Calculated distance to the site's neighbours and change in volume per atom of point defects in crystals that contain strontium

The table lists the distance to the site's neighbours and change in volume per atom of 12 point defects in crystals that contain strontium. All values were calculated with PBEsol in GPAW 26.7.0.

| crystal | crystal structure | defect | mean distance to neighbours (Å) | change in volume (%) |
|---|---|---|---|---|
| Sr | bcc | 12.5% Cs | 4.135 | 6.566 |
| SrCaSn | Pnma | 12.5% Y | 3.640 | −2.308 |
| BaSrAlGa3 | P3m1 | La-doped, cell of 24 atoms | 3.392 | −1.262 |
| SrPd2Ge2 | I4/mmm | Ta-doped, cell of 25 atoms | 3.345 | −4.098 |
| BaSrCl4 | P4/mmm | 25% Cs | 3.319 | 2.466 |
| SrB4S7 | Pmn2_1 | Ba-doped, cell of 48 atoms | 3.282 | 0.927 |
| SrClF | P4/nmm | S-doped, cell of 24 atoms | 3.243 | 0.677 |
| BaSrSi4 | P2/m | La-doped, cell of 24 atoms | 3.142 | −2.783 |
| Sr2Ca2SiGe | Pmn2_1 | La-doped, cell of 24 atoms | 3.034 | 0.421 |
| SrF2 | fluorite | Se-doped, cell of 24 atoms | 2.746 | 7.936 |
| SrGaGeH | P3m1 | Bi-doped, cell of 36 atoms | 2.539 | 0.436 |
| Sr2SbF | P4/mmm | 25% O | 2.410 | −0.404 |

The largest distance to the site's neighbours belongs to Sr with 12.5% Cs. The smallest distance to the site's neighbours belongs to Sr2SbF with 25% O. Knowing the distance to the site's neighbours of a crystal here says little about its change in volume per atom. The distance to the site's neighbours is almost equal for Ta-doped SrPd2Ge2 (3.345 Å) and BaSrCl4 with 25% Cs (3.319 Å). The change in volume per atom is not. It is −4.098 % for Ta-doped SrPd2Ge2 and 2.466 % for BaSrCl4 with 25% Cs.